Distance to the site's neighbours and substitution energy of point defects in crystals that contain nitrogen

Below are 10 point defects in crystals that contain nitrogen with their distance to the site's neighbours and substitution energy. All values were calculated with PET-OMat-S using UPET 0.3.1.

| crystal | crystal structure | defect | mean distance to neighbours (Å) | substitution energy (eV) |
|---|---|---|---|---|
| HfPN3 | Amm2 | Ge-doped, cell of 30 atoms | 1.8788 | 1.9 |
| Ga2InN3 | P3m1 | Mn-doped, cell of 36 atoms | 2.0154 | 1.6 |
| Ge3N4 | P31c | In-doped, cell of 28 atoms | 2.0739 | 2.3 |
| Al2GaInN4 | P-42m | Sn-doped, cell of 32 atoms | 2.0739 | 0.4 |
| ScInN2 | P4/mmm | Co-doped, cell of 32 atoms | 2.1475 | 0.9 |
| TaNbVN3 | R3 | Mo-doped, cell of 24 atoms | 2.1706 | 1.4 |
| YAl3N4 | C2/m | Ga-doped, cell of 32 atoms | 2.1829 | 2.2 |
| ScN | rock salt | Hf-doped, cell of 32 atoms | 2.2249 | −0.6 |
| MgSnN2 | P-6m2 | S-doped, cell of 32 atoms | 2.4383 | −0.3 |
| Ga2PN | P3m1 | S-doped, cell of 36 atoms | 2.4725 | −1.2 |

On the whole, the substitution energy falls as the distance to the site's neighbours rises. Ga-doped YAl3N4 and Sn-doped Al2GaInN4 run against this: Ga-doped YAl3N4 has the larger distance to the site's neighbours (2.1829 Å against 2.0739 Å), yet its substitution energy is higher, 2.2 eV against 0.4 eV. The highest substitution energy belongs to In-doped Ge3N4 and the lowest substitution energy to S-doped Ga2PN.